# Formation energy and elastic constant C11 across crystals of two elements

Calculations with SevenNet-l3i5 in SevenNet 0.13.0 gave the formation energy and elastic constant C11 listed here. The table holds 8 crystals of two elements.

| crystal | structure | formation energy (eV/atom) | C11 (GPa) |
|---|---|---|---|
| NbMo | CsCl type | −0.14 | 283.80 |
| V2Mn | CdI2 type | −0.14 | 300.62 |
| Si3N4 | I-43d | −1.04 | 374.49 |
| Al3Mo | I4/mmm | −0.38 | 174.44 |
| NbAs | rock salt | −0.41 | 399.45 |
| CuIr | NiAs type | 0.13 | 419.42 |
| Ti3Ni5 | Im-3m | −0.35 | 161.58 |
| Fe2Ni | I4/mmm | −0.01 | 261.12 |

Is formation energy related to elastic constant C11 in this table? Not in any clear way. CuIr has the highest elastic constant C11, at 419.42 GPa. Ti3Ni5 has the lowest, at 161.58 GPa.